Formation energy, maximum zone-centre phonon frequency without LO shift, volume per atom and minimum optical phonon frequency calculated for crystals that contain sulfur

The table below lists the formation energy, maximum zone-centre phonon frequency without LO shift, volume per atom and minimum optical phonon frequency of 9 crystals that contain sulfur, all calculated with PET-OMAD-S in UPET 0.3.1.

| crystal | formation energy (eV/atom) | max. phonon at Γ, no LO shift (cm⁻¹) | volume per atom (Å³) | min. optical phonon at Γ (cm⁻¹) |
|---|---|---|---|---|
| BeCdSeS (Pmm2) | -0.700 | 513.8 | 20.4 | 82.7 |
| Mg2TeS (P3m1) | -1.071 | 337.6 | 27.5 | 54.7 |
| Ge4SnTe2S3 (R3m) | -0.213 | 243.7 | 22.9 | 35.2 |
| Li3PS4 (I-42m) | -0.951 | 531.1 | 19.1 | 97.0 |
| ScAsS2 (C2/c) | -1.020 | 350.5 | 21.1 | -148.9 |
| CdSnS2 (P4/mmm) | -0.488 | 194.6 | 21.5 | 52.5 |
| Sn2SeS (R-3m) | -0.451 | 172.6 | 24.9 | 30.7 |
| PdSbS (P2_13) | -0.456 | 280.9 | 19.5 | 67.2 |
| AgHgPS3 (Cc) | -0.170 | 440.2 | 21.0 | 32.2 |

Crystals with a larger volume per atom mostly had a lower maximum zone-centre phonon frequency without LO shift. The tendency did not hold for Mg2TeS and CdSnS2. Although the volume per atom of Mg2TeS was larger (27.5 Å³, compared with 21.5 Å³), its maximum zone-centre phonon frequency without LO shift came out higher (337.6 cm⁻¹, compared with 194.6 cm⁻¹). ScAsS2 and PdSbS were a further exception: ScAsS2 had the larger volume per atom of the two (21.1 Å³ against 19.5 Å³), yet its maximum zone-centre phonon frequency without LO shift was higher than that of PdSbS (350.5 cm⁻¹ against 280.9 cm⁻¹). In this set, the volume per atom was largest for Mg2TeS, with 27.5 Å³, and smallest for Li3PS4, with 19.1 Å³.

Negative entries in the phonon table stood for imaginary frequencies, and where they appeared, the structure was judged not to be stable in this form.